The Poisson's ratio and mean nearest-neighbour distance given below for 13 crystals that contain silicon were obtained from PBE+D3(BJ) calculations performed with the unnamed plane-wave code.

| crystal | structure | Poisson's ratio | mean nearest-neighbour distance (Å) |
|---|---|---|---|
| SiGe2SnSe4S4 | Pm | 0.258 | 2.46 |
| SiPbS4 | P-4m2 | 0.283 | 2.34 |
| HfTaSi2O8 | C2/m | 0.291 | 1.78 |
| SiGeSe2S2 | P2_1/m | 0.249 | 2.39 |
| SiGe5AsP5 | Cm | 0.174 | 2.35 |
| SiPbO3 | Cmcm | 0.254 | 1.96 |
| ScInSiS | P3m1 | 0.316 | 2.56 |
| SiGeS4 | P-4m2 | 0.256 | 2.20 |
| Si3As4 | P-43m | 0.229 | 2.40 |
| SiSeS | P3m1 | 0.213 | 2.37 |
| ZrHfSi2O8 | C2/m | 0.242 | 1.79 |
| SiSnS4 | P-4m2 | 0.269 | 2.29 |
| TiSiS4 | P-4m2 | 0.265 | 2.22 |

The values of Poisson's ratio span the interval between 0.174, for SiGe5AsP5, and 0.316, for ScInSiS. We find no consistent trend linking the Poisson's ratio to the mean nearest-neighbour distance among the entries listed. SiPbS4 and SiGe5AsP5 have almost the same mean nearest-neighbour distance (2.34 Å and 2.35 Å) but clearly different values of Poisson's ratio (0.283 and 0.174).